Longitudinal speed of sound, maximum zone-centre phonon frequency without LO shift, shear modulus and lattice thermal conductivity at 300 K of crystals of space group Pmm2

For 8 crystals of space group Pmm2 I computed the longitudinal speed of sound, maximum zone-centre phonon frequency without LO shift, shear modulus and lattice thermal conductivity at 300 K using PBEsol as implemented in VASP. The values are collected below.

```
crystal    longitudinal speed of sound (km/s)  max. phonon at Γ, no LO shift (cm⁻¹)  shear modulus (GPa)  lattice thermal conductivity at 300 K (W/(m K))
ZnCdTeSe                                 3.66                                184.41                 19.0                                                6
GaIn3Sb4                                 3.60                                199.90                 21.6                                                9
MgZn5Te6                                 3.75                                268.93                 20.9                                               12
Hg4SeS3                                  3.18                                269.21                 15.1                                                1
Ga4SbAsP2                                5.11                                336.13                 43.4                                               22
AlInSbP                                  4.67                                366.08                 29.4                                               18
Si7Ge                                    7.91                                500.87                 60.6                                               51
Zn3CdO4                                  5.40                                527.47                 32.0                                               15
```

On the whole, the longitudinal speed of sound is higher where the shear modulus is higher. GaIn3Sb4 does not fit this: its shear modulus is higher than that of ZnCdTeSe (21.6 GPa against 19.0 GPa), yet its longitudinal speed of sound is lower (3.60 km/s against 3.66 km/s). The longitudinal speed of sound ranges from 3.18 km/s for Hg4SeS3 to 7.91 km/s for Si7Ge.